The table lists formation energy, longitudinal speed of sound and bulk modulus for 11 crystals of three elements, calculated with PET-MAD-S 1.6+D3(BJ) in UPET.

\begin{tabular}{lrrrr}
\hline
crystal & structure & formation energy (eV/atom) & longitudinal speed of sound (km/s) & bulk modulus (GPa) \\
\hline
LiBiI4 & Imma & -1.06 & 2.167 & 14.5 \\
Sb4Te5Se & C2/m & -0.18 & 2.908 & 29.5 \\
In4TeS3 & Pm & -0.65 & 3.195 & 31.2 \\
PdPtTe4 & P2\_1/c & -0.28 & 3.198 & 76.9 \\
In2SeS & Pmn2\_1 & -0.70 & 3.299 & 33.3 \\
ZnCd2Te3 & Cm & -0.54 & 3.327 & 42.7 \\
In4SbAs3 & Amm2 & -0.31 & 3.818 & 53.3 \\
In4SbAs3 & P-43m & -0.31 & 3.838 & 53.5 \\
NbIrS & Pmn2\_1 & -0.51 & 4.964 & 157.1 \\
Al7Sb4P3 & R3m & -0.35 & 5.425 & 62.7 \\
Ga8P5N3 & I-4m2 & -0.37 & 6.380 & 110.6 \\
\hline
\end{tabular}

On the whole, bulk modulus follows longitudinal speed of sound: the higher the longitudinal speed of sound, the higher the bulk modulus, with exceptions. Compare In4SbAs3 (Amm2) and PdPtTe4. In4SbAs3 (Amm2) has a higher longitudinal speed of sound (3.818 km/s vs 3.198 km/s), but its bulk modulus is lower: 53.3 GPa vs 76.9 GPa. For the 4 crystals that contain tellurium, mean longitudinal speed of sound is 3.157 km/s. For all others it is 4.270 km/s.